## Computed distance to the site's neighbours, substitution energy and change in volume per atom of point defects in crystals that contain silicon

Calculations with PET-OMat-S in UPET supply the distance to the site's neighbours, substitution energy and change in volume per atom of 11 point defects in crystals that contain silicon, and the table collects the results.

```
crystal    crystal structure                      defect  mean distance to neighbours (Å)  substitution energy (eV)  change in volume (%)
ZnSiP2                 I-42d  Sb-doped, cell of 40 atoms                            2.706                     3.026                  2.26
ScVSi2S2                P4mm  Ti-doped, cell of 24 atoms                            2.631                    -1.339                  1.20
SiGe                   P-6m2  In-doped, cell of 36 atoms                            2.577                     0.901                  1.74
LaIrSi3                 I4mm  Ag-doped, cell of 25 atoms                            2.532                     2.705                  1.14
FeSi               CsCl type  Sn-doped, cell of 32 atoms                            2.491                     2.986                  3.07
TiReSi                 P-62m   V-doped, cell of 27 atoms                            2.466                     0.246                 -0.06
SiSnC2                  P3m1  Sb-doped, cell of 32 atoms                            2.170                     2.307                  2.13
Cd2SiGeO6                 R3  Sb-doped, cell of 40 atoms                            2.022                     4.090                  3.70
SiGeSnN4                Imma  Al-doped, cell of 28 atoms                            2.018                    -1.539                 -0.07
Si2GeSnO8               Immm  Ga-doped, cell of 48 atoms                            1.968                     0.055                 -1.06
SiC                       Cm   B-doped, cell of 30 atoms                            1.917                    -1.568                  0.87
```

A general trend links the two properties, in that a higher substitution energy usually comes with a larger change in volume per atom. Ga-doped Si2GeSnO8 and B-doped SiC run against this tendency. Ga-doped Si2GeSnO8 has the higher substitution energy (0.055 eV against -1.568 eV), while its change in volume per atom of -1.06 % is smaller than the 0.87 % of B-doped SiC. The substitution energy ranges from -1.568 eV for B-doped SiC up to 4.090 eV for Sb-doped Cd2SiGeO6, so these two crystals mark the lowest and the highest substitution energy in the table.